Using VASP 6.6.1 at the r2SCAN+rVV10 level, we calculated the density of states near the Fermi level, distance to the site's neighbours and change in volume per atom of 8 point defects in crystals that contain selenium. The results are tabulated below.

```
crystal     crystal structure                      defect  DOS within 0.4 eV of the Fermi level (states/eV per atom)  mean distance to neighbours (Å)  change in volume (%)
Pt2Se3S                  P3m1                    16.7% Br                                                      0.334                           2.7229                   0.7
HfTaSe4                 P-3m1  Nb-doped, cell of 24 atoms                                                      0.329                           2.6342                   0.0
NbWSe4                  P-6m2                     6.25% P                                                      0.437                           2.4081                  -0.6
V2Mo2Te7Se               P3m1                      25% Fe                                                      0.307                           2.6162                  -0.7
W3MoTe5Se3                 Pm  As-doped, cell of 24 atoms                                                      0.270                           2.5611                  -0.8
NbMoTeSe3                P3m1  Fe-doped, cell of 24 atoms                                                      0.236                           2.5426                  -1.7
TaWSe2S2                 P3m1                       25% P                                                      0.234                           2.2984                  -3.3
PtSeS                    P3m1                       25% P                                                      0.198                           2.3760                  -3.5
```

There is a broad tendency for a larger change in volume per atom to go with a higher density of states near the Fermi level. The tendency does not hold for Pt2Se3S with 16.7% Br and NbWSe4 with 6.25% P. The change in volume per atom is 0.7 % for Pt2Se3S with 16.7% Br and -0.6 % for NbWSe4 with 6.25% P, while the density of states near the Fermi level is 0.334 states/eV per atom and 0.437 states/eV per atom respectively, so the density of states near the Fermi level of Pt2Se3S with 16.7% Br is lower. Averaged over the 3 crystals that contain sulfur, the change in volume per atom is -2.0 %. The remaining crystals average -0.8 %.